Surface energy, density of states near the Fermi level, mean nearest-neighbour distance and work function computed for films that contain vanadium

The following data cover 7 films that contain vanadium. For each crystal they give the surface energy, density of states near the Fermi level, mean nearest-neighbour distance and work function, calculated with PBEsol in the unnamed plane-wave code.

```
crystal         crystal structure    film  surface energy (J/m²)  DOS within 0.2 eV of the Fermi level (states/eV per atom)  mean nearest-neighbour distance (Å)  work function (eV)
VCoB2(100)                  I-4m2   4.4 Å                    4.1                                                       0.90                                1.925               4.651
TiVC2(110)                 P4/mmm  10.5 Å                    1.6                                                       0.44                                2.040               4.118
Nb2V2CN3(100)                Imm2   5.7 Å                    3.1                                                       0.72                                1.999               4.075
V3GeN(110)                   Cmcm   8.6 Å                    2.6                                                       0.87                                2.023               3.862
V2C(11-20)              CdI2 type   7.1 Å                    3.8                                                       0.96                                1.961               3.669
HfVN2(11-20)                P-6m2   5.3 Å                    1.5                                                       0.51                                1.994               2.893
VCr2As2I2(001)               C2/m  18.4 Å                    0.1                                                       0.44                                2.548               4.008
```

The surface energy ranges from 0.1 J/m² for VCr2As2I2(001) to 4.1 J/m² for VCoB2(100). Where the density of states near the Fermi level is higher, the surface energy is usually higher as well. A counterexample is found in V3GeN(110) and Nb2V2CN3(100). With 0.87 states/eV per atom against 0.72 states/eV per atom, V3GeN(110) has the higher density of states near the Fermi level. With 2.6 J/m² against 3.1 J/m², its surface energy is still lower than that of Nb2V2CN3(100).